**Density, mean nearest-neighbour distance and density of states near the Fermi level in a set of crystals of three elements**

The table covers 16 crystals of three elements. Its columns give the density, mean nearest-neighbour distance and density of states near the Fermi level, computed with PBEsol in GPAW 26.7.0. Mean atomic mass comes from the chemical formula alone. No calculation was needed for it.

| crystal | structure | density (g/cm³) | mean nearest-neighbour distance (Å) | mean atomic mass (u) | DOS within 0.2 eV of the Fermi level (states/eV per atom) |
|---|---|---|---|---|---|
| Li2MgTl | Heusler | 5.4 | 2.89 | 61 | 0.31 |
| MnNi2Sn | Heusler | 9.1 | 2.58 | 73 | 0.65 |
| NiIrGe2 | Pmc2_1 | 11.5 | 2.39 | 99 | 0.31 |
| TiTeO | P3m1 | 5.7 | 2.26 | 64 | 0.67 |
| NbCrSe4 | Cmmm | 6.0 | 2.46 | 77 | 0.55 |
| MnFe6Pd | P4/mmm | 8.8 | 2.46 | 62 | 1.16 |
| HfMoC2 | R-3m | 11.2 | 2.21 | 75 | 0.32 |
| SrZn2Ge2 | I4/mmm | 6.1 | 2.71 | 73 | 0.23 |
| Cu4SbAs | P4mm | 8.4 | 2.51 | 75 | 0.32 |
| ZrTiGe | P-62m | 6.6 | 2.67 | 71 | 0.63 |
| B2AsN | R3m | 4.7 | 1.71 | 28 | 0.06 |
| CoAg2Sn | P4/nmm | 10.2 | 2.69 | 98 | 0.47 |
| LaRu2As2 | I4/mmm | 8.9 | 2.59 | 98 | 0.50 |
| HfSnSe4 | Cmmm | 6.5 | 2.64 | 102 | 0.18 |
| Fe3Co2Pt | P4/mmm | 11.2 | 2.46 | 80 | 0.72 |
| TiAl3O6 | R3 | 4.1 | 1.89 | 22 | 0.48 |

These crystals show no clear relation between density of states near the Fermi level and density.